The following table contains calculated change in volume per atom, maximum gap near the Fermi level and distance to the site's neighbours for 12 aluminium-doped crystals that contain arsenic. The calculations used r2SCAN as implemented in VASP.

| crystal | crystal structure | defect | change in volume (%) | max. gap near the Fermi level (eV) | mean distance to neighbours (Å) |
|---|---|---|---|---|---|
| In4AsP3 | R3m | Al-doped, cell of 32 atoms | −1.4 | 0.77 | 2.422 |
| CdSiAs2 | I-42d | Al-doped, cell of 32 atoms | −0.8 | 0.99 | 2.501 |
| MgSnAs2 | I-42d | Al-doped, cell of 32 atoms | −0.2 | 0.76 | 2.489 |
| ZnSiAs2 | I-42d | Al-doped, cell of 32 atoms | 0.6 | 1.50 | 2.434 |
| Ga3AgAs2Se2 | P-4m2 | Al-doped, cell of 32 atoms | 0.0 | 0.50 | 2.434 |
| CdAs2 | I4_122 | Al-doped, cell of 24 atoms | −1.1 | 0.41 | 2.583 |
| CaZn2As2 | P-3m1 | Al-doped, cell of 30 atoms | 0.8 | 0.64 | 2.489 |
| ZnGeAs2 | I-42d | Al-doped, cell of 32 atoms | 1.3 | 0.53 | 2.473 |
| Ga3InAs4 | Amm2 | Al-doped, cell of 32 atoms | 0.0 | 0.47 | 2.468 |
| BeSnAs2 | I-42d | Al-doped, cell of 32 atoms | −1.5 | 0.99 | 2.472 |
| MgGa2SnAs4 | I-42m | Al-doped, cell of 32 atoms | 0.0 | 0.87 | 2.476 |
| Ga2InAs3 | Pmm2 | Al-doped, cell of 24 atoms | 0.1 | 0.55 | 2.468 |

Of the crystals listed, Al-doped ZnGeAs2 has the largest change in volume per atom (1.3 %) and Al-doped BeSnAs2 the smallest (−1.5 %). The change in volume per atom does not vary in any consistent way with the maximum gap near the Fermi level among these crystals.